## Mean nearest-neighbour distance, Poisson's ratio and elastic constant C33 for a set of crystals that contain gallium

The table below gives the calculated mean nearest-neighbour distance, Poisson's ratio and elastic constant C33 of 16 crystals that contain gallium, obtained with SevenNet-l3i5 in SevenNet 0.13.0.

```
crystal              mean nearest-neighbour distance (Å)  Poisson's ratio  C33 (GPa)
Sc2GaInSe6 (R3)                                   2.5882            0.340       35.9
GaInBiAs (P3m1)                                   2.7070            0.355       73.0
GaInSe2 (P4/mmm)                                  2.8743            0.308       87.6
CaGaO (P4/nmm)                                    2.3742            0.335       88.8
ScAlGaInSe6 (R3)                                  2.6057            0.368       94.9
Ga5InAs6 (P31m)                                   2.5044            0.281      101.5
Ga2Cd4O7 (P6_3/mmc)                               2.1175            0.451      236.1
YAlGa2O6 (R3)                                     1.9686            0.320      236.6
ScGaO3 (P6_3cm)                                   1.9826            0.308      276.3
GaNi6Sn (P-6m2)                                   2.5275            0.360      276.5
LaGa2BiO6 (P4/mmm)                                2.1111            0.299      286.6
AlGa2InO6 (R3)                                    1.9487            0.304      294.1
Sc2GaN3 (I4/mmm)                                  2.1462            0.250      330.0
AlGa3Ag4O8 (R-3m)                                 2.0130            0.354      401.4
AlGaAg2O4 (P-3m1)                                 2.0179            0.350      407.3
AlGaIn2O4 (P-3m1)                                 2.0700            0.276      420.8
```

The highest elastic constant C33 belongs to AlGaIn2O4 (420.8 GPa), the lowest elastic constant C33 to Sc2GaInSe6 (35.9 GPa). The elastic constant C33 generally runs against the mean nearest-neighbour distance: where one is larger, the other is usually lower.

Not every pair fits. Sc2GaN3 has a mean nearest-neighbour distance of 2.1462 Å and YAlGa2O6 one of 1.9686 Å, yet the elastic constant C33 of Sc2GaN3 (330.0 GPa) is higher than that of YAlGa2O6 (236.6 GPa). Averaged over the 3 crystals that contain selenium, the elastic constant C33 is 72.8 GPa. For the others it is 263.8 GPa. For Ga5InAs6 and GaNi6Sn the mean nearest-neighbour distance is almost equal (2.5044 Å, 2.5275 Å), whereas the elastic constant C33 is 101.5 GPa for one and 276.5 GPa for the other.